# Computed shear modulus, longitudinal speed of sound and minimum optical phonon frequency across crystals of space group R3 that contain oxygen

This table contains 14 crystals of space group R3 that contain oxygen and their shear modulus, longitudinal speed of sound and minimum optical phonon frequency, each calculated with SevenNet-0 in SevenNet.

| crystal | shear modulus (GPa) | longitudinal speed of sound (km/s) | min. optical phonon at Γ (cm⁻¹) |
|---|---|---|---|
| La2RuBiO6 | 19 | 3.9 | 80.35 |
| LaFe2BiO6 | 53 | 4.8 | 81.85 |
| NaNb2AgO6 | 30 | 5.2 | 71.32 |
| Cd2GeSnO6 | 40 | 5.3 | 95.76 |
| LuScAlInO6 | 64 | 6.0 | 105.32 |
| Mg2HfGeO6 | 73 | 6.4 | 139.02 |
| Mg2HfSnO6 | 79 | 6.4 | 159.26 |
| LiTi2InO6 | 56 | 6.5 | 164.10 |
| YScAlInO6 | 61 | 6.7 | 118.90 |
| Mg2HfSiO6 | 82 | 6.8 | 165.34 |
| MgZnGe2O6 | 66 | 6.8 | 120.67 |
| V3AlO6 | 41 | 7.3 | 146.47 |
| Mg2ZrSiO6 | 79 | 7.7 | 181.50 |
| Sc3AlO6 | 85 | 8.7 | 203.93 |

At 203.93 cm⁻¹, the minimum optical phonon frequency of Sc3AlO6 is the highest in the set. That of NaNb2AgO6, 71.32 cm⁻¹, is the lowest. In most cases, a higher minimum optical phonon frequency goes with a higher longitudinal speed of sound. The tendency does not hold for Mg2HfSnO6 and MgZnGe2O6. The minimum optical phonon frequency of Mg2HfSnO6 is higher, 159.26 cm⁻¹ against 120.67 cm⁻¹, but its longitudinal speed of sound, 6.4 km/s, is lower than that of MgZnGe2O6, 6.8 km/s. Moving down the group in the series Mg2HfSiO6 165.34 cm⁻¹, Mg2HfGeO6 139.02 cm⁻¹, Mg2HfSnO6 159.26 cm⁻¹, the minimum optical phonon frequency changes direction along the way. The results do not indicate which of these crystals can actually be made. Some of them have so far only been proposed on paper.